**Minimum direct gap and surface energy for a set of films that contain iodine**

Calculated with PBE in GPAW, the minimum direct gap and surface energy of 11 films that contain iodine are summarized in the following table.

```
crystal          crystal structure    film  minimum direct gap (eV)  surface energy (J/m²)
BaI2(001)                     Pnma   5.4 Å                    4.290                   0.03
CaIF(11-20)               P6_3/mmc  11.0 Å                    3.700                   0.12
CsRbICl(11-20)                 R3m  10.2 Å                    3.524                   0.15
CsRbI2(11-20)                 R-3m  13.5 Å                    3.366                   0.14
Na3ICl2(10-10)               P-3m1  11.0 Å                    3.143                   0.34
LiPbIO(010)                   C2/m   8.1 Å                    2.754                   0.29
NaCaLaI6(11-20)               P312   4.0 Å                    2.303                   0.16
Hg2As3I(001)                  C2/c   4.2 Å                    1.490                   0.19
LiGaAsI(11-20)                 R3m   6.2 Å                    0.919                   0.36
Ba6SiGeI4(010)                Fdd2   7.1 Å                    0.506                   0.24
SrLaI4(001)                   C2/c  12.4 Å                    0.245                   0.25
```

With few exceptions, the surface energy is lower where the minimum direct gap is larger. One departure from this trend involves Na3ICl2(10-10) and Hg2As3I(001): although the minimum direct gap of Na3ICl2(10-10) is larger (3.143 eV versus 1.490 eV), its surface energy, 0.34 J/m², is higher than that of Hg2As3I(001), 0.19 J/m². At 4.290 eV, the minimum direct gap of BaI2(001) is the largest in the table. That of SrLaI4(001), 0.245 eV, is the smallest.